Density, volume per atom and formation energy of crystals of space group P3m1 that contain germanium

For 6 crystals of space group P3m1 that contain germanium, the density, volume per atom and formation energy were obtained from PBEsol calculations carried out in VASP 6.6.1, and the results are compiled below.

```json
[
  {"crystal": "Sr3GeS", "density (g/cm³)": 3.59, "volume per atom (Å³)": 34.02, "formation energy (eV/atom)": -0.86},
  {"crystal": "Ni5Ru2Si2Ge2", "density (g/cm³)": 8.42, "volume per atom (Å³)": 12.50, "formation energy (eV/atom)": -0.32},
  {"crystal": "Ge2SnSe3", "density (g/cm³)": 5.95, "volume per atom (Å³)": 23.29, "formation energy (eV/atom)": -0.30},
  {"crystal": "Fe6Si3Ge2Sn", "density (g/cm³)": 6.98, "volume per atom (Å³)": 13.55, "formation energy (eV/atom)": -0.28},
  {"crystal": "SiGe7", "density (g/cm³)": 4.98, "volume per atom (Å³)": 22.37, "formation energy (eV/atom)": 0.01},
  {"crystal": "Si4Ge7Sn", "density (g/cm³)": 4.52, "volume per atom (Å³)": 22.64, "formation energy (eV/atom)": 0.06}
]
```

A broad inverse correlation between volume per atom and density is observed, with a larger volume per atom mostly going together with a lower density. This tendency is not followed by Ge2SnSe3 and SiGe7. Although the volume per atom of Ge2SnSe3 is larger (23.29 Å³ against 22.37 Å³), its density of 5.95 g/cm³ is higher than the 4.98 g/cm³ of SiGe7.

For Ge2SnSe3, a larger volume per atom than for SiGe7 is calculated, yet its density is higher. The reason is the mean atomic mass, 83.5 u for Ge2SnSe3 against 67.1 u for SiGe7. With 8.42 g/cm³, the density of Ni5Ru2Si2Ge2 is the highest in the set. The lowest density, 3.59 g/cm³, is calculated for Sr3GeS.